Here we collect the band gaps of 12 crystals of space group P-4m2. The values come from calculations with r2SCAN, run in Quantum ESPRESSO. These calculations start from structures relaxed beforehand with PBE. The column for mean atomic mass does not come from the calculations. It is taken from the formula.

```
crystal      band gap (eV)  mean atomic mass (u)
CuAgBr2              0.797                  82.8
Rb3K3Au2O2           0.391                  80.0
Rb3K3Ag2O2           0.396                  62.1
Sc2Cu3Ru3C2          0.000                  60.8
Zr3HfS8              1.194                  59.1
HfTiO4               2.885                  48.4
Zr3HfO8              4.670                  48.3
Ni2PCl               0.000                  46.0
Zn2SO                0.976                  44.7
MoSiC2               0.000                  37.0
ScNbO4               2.304                  33.6
B2PN                 0.644                  16.7
```

The mean band gap is 2.916 eV for the 3 crystals that contain hafnium. It is 0.612 eV for the remaining ones. We find no clear link between the mean atomic mass and the band gap here.